### Maximum zone-centre phonon frequency without LO shift and elastic constant C13 in crystals of space group R-3m that contain copper

The following table contains calculated maximum zone-centre phonon frequency without LO shift and elastic constant C13 for 7 crystals of space group R-3m that contain copper. The calculations used MACE-MPA-0 as implemented in MACE.

```
crystal     max. phonon at Γ, no LO shift (cm⁻¹)  C13 (GPa)
CoNiCu2                                   252.25      80.53
Ni4CuPdSn2                                201.68      92.96
Ni3Cu3Sn2                                 201.37      80.35
NaCu3O2                                   628.97      58.87
Cu5Pt                                     227.16      90.61
Al2Ni3Cu3                                 304.04      69.47
Al3Cu4                                    288.59      72.39
```

- Where the elastic constant C13 is higher, the maximum zone-centre phonon frequency without LO shift is mostly lower.
- Although Cu5Pt has a higher elastic constant C13 than Ni3Cu3Sn2 (90.61 GPa and 80.35 GPa), its maximum zone-centre phonon frequency without LO shift of 227.16 cm⁻¹ is higher than the 201.37 cm⁻¹ of Ni3Cu3Sn2.
- The highest and lowest values of the elastic constant C13 are those of Ni4CuPdSn2 (92.96 GPa) and NaCu3O2 (58.87 GPa).